For 9 crystals that contain barium we calculated the minimum direct gaps with r2SCAN in GPAW, and the table collects the results. The crystal structures were relaxed beforehand with PBEsol, and these calculations start from those structures. We didn't compute the mean atomic mass. It is set by the formula of each crystal. One caution: from calculations like these we cannot tell whether all of these crystals can be made, and some of them exist only on paper.

| crystal | structure | mean atomic mass (u) | minimum direct gap (eV) |
|---|---|---|---|
| BaCl2 | fluorite | 69.4 | 6.057 |
| BaSrHf2O6 | P4/mmm | 67.8 | 4.503 |
| BaSrLi2Br6 | P4/mmm | 71.8 | 4.177 |
| Ba2ZrTiO6 | Amm2 | 51.0 | 3.572 |
| Ba2ZrTiO6 | Fm-3m | 51.0 | 2.822 |
| KBaZrNbO6 | F-43m | 45.7 | 2.806 |
| BaTiO3 | P4mm | 46.6 | 2.654 |
| Ba5P4 | Pnma | 90.1 | 1.293 |
| BaTe3 | P-42_1m | 130.0 | 0.903 |

Of all the crystals here, BaCl2 has the largest minimum direct gap, at 6.057 eV, and BaTe3 has the smallest, at 0.903 eV. Knowing the mean atomic mass of a crystal here doesn't let you guess its minimum direct gap. There is no clear pattern between them.